### Calculated maximum atomic spin moment and gap between filled and empty levels for point defects in crystals that contain hafnium

Here we turn to 7 point defects in crystals that contain hafnium. Their maximum atomic spin moment and gap between filled and empty levels, as calculated with rSCAN in VASP, are listed in the table that follows. Before these calculations were made, the crystal structures had been relaxed with a different method, PBE.

\begin{tabular}{lrrrr}
\hline
crystal & crystal structure & defect & max. spin moment of an atom (μB) & gap between filled and empty levels (eV) \\
\hline
HfSi2SnO8 & Cmm2 & Cl-doped, cell of 24 atoms & 0.391 & 0.000 \\
ZrHfGe2O8 & I-4 & Ga-doped, cell of 24 atoms & 0.110 & 0.000 \\
HfSiO4 & F-43m & In-doped, cell of 24 atoms & 0.095 & 0.000 \\
Zr3HfO8 & Pmm2 & Sb-doped, cell of 24 atoms & 0.249 & 0.247 \\
HfSi3O8 & P2/m & 6.25\% N & 0.517 & 0.338 \\
ZrHf3O8 & Pmm2 & Hf vacancy (site 1 of 2), cell of 23 atoms & 0.868 & 0.352 \\
HfTiO4 & Cm & 12.5\% N & 0.572 & 1.115 \\
\hline
\end{tabular}

- The maximum atomic spin moment is largest for the Hf vacancy in ZrHf3O8, where it reaches 0.868 μB, and smallest for In-doped HfSiO4, where it comes to 0.095 μB.
- We can see a general tendency here: where the gap between filled and empty levels is larger, the maximum atomic spin moment is mostly larger as well.
- Sb-doped Zr3HfO8 is one case that doesn't fit. Its gap between filled and empty levels of 0.247 eV is larger than the 0.000 eV of Cl-doped HfSi2SnO8. Its maximum atomic spin moment of 0.249 μB is smaller than the 0.391 μB of Cl-doped HfSi2SnO8.